Table of point defects in crystals that contain strontium with their computed maximum atomic spin moment, distance to the site's neighbours, change in volume per atom and maximum gap near the Fermi level

For 19 point defects in crystals that contain strontium we calculated the maximum atomic spin moment, distance to the site's neighbours, change in volume per atom and maximum gap near the Fermi level with PBE in the unnamed code, and the table collects the results.

```
crystal,crystal structure,defect,max. spin moment of an atom (μB),mean distance to neighbours (Å),change in volume (%),max. gap near the Fermi level (eV)
SrCeO3,P3m1,"Sc-doped, cell of 30 atoms",0.26,2.30,-2.2,2.004
SrZrAg2Te4,Cmm2,"Ca-doped, cell of 32 atoms",0.14,3.15,-1.8,0.801
BaSrHf2O6,Cmmm,12.5% Fe,2.96,2.01,-1.7,0.960
BaSrTi2O6,P4mm,"Fe-doped, cell of 30 atoms",2.89,1.97,-1.1,0.531
BaSr2Ti3O9,P-3m1,"V-doped, cell of 45 atoms",0.55,1.94,-0.6,1.461
Ba3SrH6Se12N2,P-6,"P-doped, cell of 24 atoms",0.14,1.64,-0.1,0.289
SrMn2O4,I4_1/a,"Fe-doped, cell of 28 atoms",2.97,1.84,-0.1,0.410
SrHfO3,I4/mcm,"Bi-doped, cell of 40 atoms",0.22,2.83,0.1,2.908
SrFe2P4O14,P-1,"Ti-doped, cell of 42 atoms",3.78,1.96,0.5,0.861
Sr3As2O8,R-3m,"Ge-doped, cell of 26 atoms",0.18,1.77,0.6,3.752
Sr2ZrHfO6,I4/m,"N-doped, cell of 30 atoms",0.56,2.15,0.6,2.953
Sr2NiTeO6,I4/m,"La-doped, cell of 50 atoms",1.46,2.62,0.7,0.316
SrCa2F6,I4/mmm,10% In,0.29,2.47,0.8,3.581
SrHBr,P4/nmm,"Te-doped, cell of 48 atoms",0.43,3.30,1.2,2.860
BaSr2MgGe2O8,P-3m1,"P-doped, cell of 28 atoms",0.30,2.20,4.5,2.251
SrAg4PbO4,C2,"P-doped, cell of 30 atoms",0.21,2.32,4.8,0.814
SrTiO3,R3m,"Bi-doped, cell of 35 atoms",0.12,2.18,5.3,1.348
SrWO4,I4_1/a,"P-doped, cell of 24 atoms",0.31,2.27,6.4,1.728
Sr2VGaO6,Fm-3m,"Cl-doped, cell of 40 atoms",0.69,2.64,12.7,1.070
```

The maximum atomic spin moment spans from 0.12 μB for Bi-doped SrTiO3 up to 3.78 μB for Ti-doped SrFe2P4O14. Knowing the maximum atomic spin moment of a crystal here doesn't let you guess its maximum gap near the Fermi level. There is no clear pattern between them. For V-doped BaSr2Ti3O9 and N-doped Sr2ZrHfO6 the maximum atomic spin moment is almost equal, 0.55 μB versus 0.56 μB. The maximum gap near the Fermi level is not: 1.461 eV versus 2.953 eV.